### Crystals of space group P3m1: elastic constant C11, maximum zone-centre phonon frequency without LO shift and volume per atom from calculation

The elastic constant C11, maximum zone-centre phonon frequency without LO shift and volume per atom shown for these 12 crystals of space group P3m1 are calculated values, obtained with PBEsol in GPAW 26.7.0.

```
crystal      C11 (GPa)  max. phonon at Γ, no LO shift (cm⁻¹)  volume per atom (Å³)
Hg2TeS           64.50                                 239.6                29.936
Cd2TeSe          66.55                                 176.3                30.878
ZnCdHgTe3        68.67                                 179.0                31.988
Zn3HgSeS3       100.29                                 330.5                21.450
Zn4TeSeS2       106.49                                 330.5                22.021
Zn2SeS          116.08                                 303.3                20.773
Al3Ga3SbAs5     122.35                                 370.0                23.909
YAlN2           201.42                                 701.8                14.020
LaLuO3          223.77                                 519.2                14.308
TiTaMo          271.33                                 217.7                16.309
TiMo2SiC4       308.12                                 780.6                12.091
Si3PbC4         373.53                                 893.4                12.095
```

Where the volume per atom is larger, the maximum zone-centre phonon frequency without LO shift is usually lower. Al3Ga3SbAs5 and TiTaMo do not fit the pattern. The volume per atom of Al3Ga3SbAs5, 23.909 Å³, is larger than that of TiTaMo, 16.309 Å³, but its maximum zone-centre phonon frequency without LO shift is higher: 370.0 cm⁻¹ versus 217.7 cm⁻¹. No other crystal in the table reaches the maximum zone-centre phonon frequency without LO shift of Si3PbC4, 893.4 cm⁻¹, and none falls below that of Cd2TeSe, 176.3 cm⁻¹. Among the 4 crystals that contain tellurium, the mean maximum zone-centre phonon frequency without LO shift is 231.3 cm⁻¹, compared with 514.6 cm⁻¹ among the others.